We ran LDA calculations in the unnamed code for 7 crystals of space group R-3m. The table shows the resulting bulk moduli. No calculation is needed for the mean atomic mass. The formula gives it.

```
crystal,mean atomic mass (u),bulk modulus (GPa)
MoPt3,170.30,302
CuPd,84.98,207
PtCu,129.31,249
Li,6.94,15
Re,186.21,405
TePt,161.34,71
Mg,24.30,40
```

Re has the highest bulk modulus in the table, with 405 GPa. Li has the lowest bulk modulus, with 15 GPa. Compare the bulk modulus and mean atomic mass columns. Mostly, where the bulk modulus is higher, the mean atomic mass is higher too. The trend is not strict. For CuPd the bulk modulus is 207 GPa, for TePt it is 71 GPa. So CuPd has the higher bulk modulus. But the mean atomic mass of CuPd (84.98 u) is lower than that of TePt (161.34 u).